We ran PBE calculations in VASP for 10 crystals of space group P4mm and report their c-axis product of resistivity and mean free path and lattice parameter a in the following table.

<table>
<tr><th>crystal</th><th>c-axis product of resistivity and mean free path (×10⁻¹⁶ Ω m²)</th><th>a (Å)</th></tr>
<tr><td>TiCoCuPt</td><td>29.704</td><td>3.11</td></tr>
<tr><td>FeCo2Ni</td><td>10.556</td><td>2.50</td></tr>
<tr><td>NiAgIr2</td><td>9.851</td><td>2.75</td></tr>
<tr><td>FeNi2Pt</td><td>12.857</td><td>2.65</td></tr>
<tr><td>TiCoNiCu</td><td>29.324</td><td>3.01</td></tr>
<tr><td>TiAlCoIr</td><td>14.681</td><td>3.00</td></tr>
<tr><td>TiTaAlRu</td><td>21.082</td><td>2.97</td></tr>
<tr><td>FeCoSiGe</td><td>14.395</td><td>2.77</td></tr>
<tr><td>TiAlCoAg</td><td>19.939</td><td>2.87</td></tr>
<tr><td>FeCo2Pd</td><td>13.196</td><td>2.64</td></tr>
</table>

TiCoCuPt has the largest c-axis product of resistivity and mean free path in the table, 29.704 ×10⁻¹⁶ Ω m², and NiAgIr2 the smallest, 9.851 ×10⁻¹⁶ Ω m². The c-axis product of resistivity and mean free path and the lattice parameter a broadly follow each other in this table: where one is larger, the other is mostly larger. Compare FeCo2Pd and NiAgIr2: FeCo2Pd has a larger c-axis product of resistivity and mean free path, 13.196 ×10⁻¹⁶ Ω m² against 9.851 ×10⁻¹⁶ Ω m², and still its lattice parameter a of 2.64 Å is smaller than the 2.75 Å of NiAgIr2. For the 5 entries that contain titanium, the c-axis product of resistivity and mean free path averages 22.946 ×10⁻¹⁶ Ω m². The remaining entries average 12.171 ×10⁻¹⁶ Ω m².